How crystals that contain germanium differ in maximum zone-centre phonon frequency without LO shift and band gap

For 6 crystals that contain germanium, the maximum zone-centre phonon frequency without LO shift and band gap shown below come from calculations with PBE, run in GPAW. As a rule, PBE gives band gaps that are smaller than those found by measurement.

\begin{tabular}{lrrr}
\hline
crystal & structure & max. phonon at Γ, no LO shift (cm⁻¹) & band gap (eV) \\
\hline
Ti2SiGe & Pmmm & 354.9 & 0.000 \\
GeSn2S3 & P-3m1 & 230.4 & 0.000 \\
GeSe & R3m & 153.0 & 0.477 \\
Sc2GeTe4 & I-4m2 & 212.3 & 0.240 \\
SiGe & P-3m1 & 466.8 & 0.231 \\
Ge5C & P-62m & 837.6 & 0.000 \\
\hline
\end{tabular}

By and large, the larger the band gap, the lower the maximum zone-centre phonon frequency without LO shift. The tendency has exceptions, among them SiGe and GeSn2S3. Although the band gap of SiGe is larger, at 0.231 eV against 0.000 eV, its maximum zone-centre phonon frequency without LO shift is higher: 466.8 cm⁻¹ against 230.4 cm⁻¹.